### Crystals that contain molybdenum: density of states near the Fermi level, volume per atom and formation energy

Listed below are 8 crystals that contain molybdenum with their density of states near the Fermi level, volume per atom and formation energy. These are calculated values, obtained with PBEsol in ABINIT 10.8.3.

```
crystal	DOS within 0.2 eV of the Fermi level (states/eV per atom)	volume per atom (Å³)	formation energy (eV/atom)
HfTiMoN3 (P3m1)	0.479	10.18	-1.395
TaMo2 (I4/mmm)	0.418	16.04	-0.171
Mo2SiC (P-6m2)	0.388	12.29	-0.175
Al5Mo3 (P4/mmm)	0.688	14.95	-0.120
TiMo5 (P2/m)	0.604	15.34	-0.096
TaMoN (P4/nmm)	0.261	12.14	-0.924
TaW2MoC4 (Pmm2)	0.357	10.50	-0.254
HfMo3N4 (P-6m2)	0.513	10.22	-0.712
```

Crystals with a larger volume per atom tend, on the whole, to have a higher formation energy as well. An exception can be seen in TaMo2, whose volume per atom (16.04 Å³) is larger than that of Al5Mo3 (14.95 Å³), while its formation energy (-0.171 eV/atom) is lower than that of Al5Mo3 (-0.120 eV/atom). The volume per atom is largest for TaMo2 and smallest for HfTiMoN3, at 16.04 Å³ and 10.18 Å³.